**Computed c-axis product of resistivity and mean free path and volume per atom across crystals of space group R3m**

Calculations with r2SCAN in the unnamed plane-wave code give the c-axis product of resistivity and mean free path and volume per atom shown here. The set holds 7 crystals of space group R3m.

| crystal | c-axis product of resistivity and mean free path (×10⁻¹⁶ Ω m²) | volume per atom (Å³) |
|---|---|---|
| WSiC2 | 27.684 | 11.62 |
| BaNiCu2 | 32.074 | 20.51 |
| VWCN | 30.766 | 9.77 |
| TiVC | 7.676 | 11.99 |
| WMoN | 14.297 | 12.01 |
| WGeC2 | 21.997 | 12.51 |
| ZrNbCN | 14.197 | 11.74 |

No clear link between c-axis product of resistivity and mean free path and volume per atom appears here.